### Crystals of space group R-3m compared by elastic constant C13, elastic constant C11 and density

Using UPET with PET-MAD-S 1.6, we calculated the elastic constant C13, elastic constant C11 and density of 12 crystals of space group R-3m. Here are the numbers. The mean atomic mass in the table comes straight from the formula, not from the calculations.

```
crystal    C13 (GPa)  mean atomic mass (u)  C11 (GPa)  density (g/cm³)
MgCdSe2        40.51                    74     114.74             5.63
GaPd3Pb2       78.02                   134     135.24            11.74
GaIn4N5        98.37                    60     330.49             8.32
HgPbSe2        41.15                   141      71.89             8.85
HfZn3Ga3       42.39                    83     167.00             7.77
Ta2NbW2C5     210.36                    88     460.83            13.52
Zn2Ag3         58.51                    91     123.17             9.30
Tl4C3          32.81                   122     142.16            10.40
Zn2Cu3         70.94                    64     175.22             8.58
Li4AsF         30.34                    20      74.56             2.54
ScAlN2         73.35                    25     471.80             4.26
ZrCuH6         49.75                    20     202.69             5.32
```

Of all the crystals listed, ScAlN2 has the highest elastic constant C11 at 471.80 GPa, while HgPbSe2 has the lowest at 71.89 GPa. As a rule of thumb for this table, the higher the elastic constant C11, the higher the elastic constant C13, although the trend is not strict. One exception is ZrCuH6 compared with GaPd3Pb2: ZrCuH6 has the higher elastic constant C11 of the two (202.69 GPa against 135.24 GPa), yet its elastic constant C13 is lower (49.75 GPa against 78.02 GPa).